### Table of change in volume per atom and distance to the site's neighbours for point defects in crystals that contain indium

The table below lists the change in volume per atom and distance to the site's neighbours of 10 point defects in crystals that contain indium, all calculated with GFN1-xTB in tblite.

```
crystal     crystal structure                                                              defect  change in volume (%)  mean distance to neighbours (Å)
AlGa2In3P6               P31m                                          Si-doped, cell of 36 atoms                  -1.0                            2.272
In4SbAs3                P-43m                                          Se-doped, cell of 32 atoms                  -0.7                            2.678
AlIn2P3                  P3m1                                          As-doped, cell of 24 atoms                   0.1                            2.628
In5AsP4                   R3m                                           S-doped, cell of 40 atoms                   0.5                            2.610
Ga3InP4                   R3m  Hg-doped, +3% biaxial strain in the (0001) plane, cell of 32 atoms                   0.6                            2.579
Ga3InO6                    Cm                                                            8.33% Si                   1.0                            1.660
InP                  wurtzite                                                            5.56% Sb                   1.1                            2.778
In2AsP                    R3m                                          Se-doped, cell of 28 atoms                   1.2                            2.684
Ga2In3As5               I-4m2                                                              20% Te                   7.1                            2.880
AlGaIn2P4                 R3m                                                              25% Te                   8.7                            2.831
```

Ga2In3As5 with 20% Te has the largest distance to the site's neighbours in the table, at 2.880 Å. The smallest distance to the site's neighbours belongs to Ga3InO6 with 8.33% Si, at 1.660 Å. On the whole, the change in volume per atom goes up with the distance to the site's neighbours: where the distance to the site's neighbours is larger, the change in volume per atom is mostly larger too. Compare Se-doped In4SbAs3 with Ga3InO6 with 8.33% Si: the distance to the site's neighbours is 2.678 Å for Se-doped In4SbAs3 and 1.660 Å for Ga3InO6 with 8.33% Si, so Se-doped In4SbAs3 has the larger distance to the site's neighbours. Even so, its change in volume per atom of -0.7 % is smaller than the 1.0 % of Ga3InO6 with 8.33% Si.